## Crystals that contain calcium: Debye temperature and band gap

For 7 crystals that contain calcium, Debye temperature and band gap were computed. The method was PBE, and the program was Quantum ESPRESSO. The table shows the results. The band gaps here come from PBE. Such band gaps are usually smaller than measured ones.

```
crystal             elastic Debye temperature (K)  band gap (eV)
Rb2CaMgF6 (Fm-3m)                          391.72           6.77
CaPdBr6 (R-3)                              153.91           0.71
CaSe (rock salt)                           325.41           2.08
CaPb3 (Cu3Au type)                         140.84           0.00
CaMgS2 (P4/mmm)                            490.75           2.14
CaAs2O6 (P-31m)                            544.89           3.15
Sr3Ca5 (I4/mmm)                            171.69           0.00
```

Sorted by band gap, the crystals show a mostly rising Debye temperature. A crystal with a larger band gap usually has a higher Debye temperature. Rb2CaMgF6 and CaMgS2 break the trend. The band gap is larger for Rb2CaMgF6 (6.77 eV) than for CaMgS2 (2.14 eV). The Debye temperature is lower for Rb2CaMgF6 (391.72 K) than for CaMgS2 (490.75 K). The Debye temperature is highest for CaAs2O6 (544.89 K) and lowest for CaPb3 (140.84 K).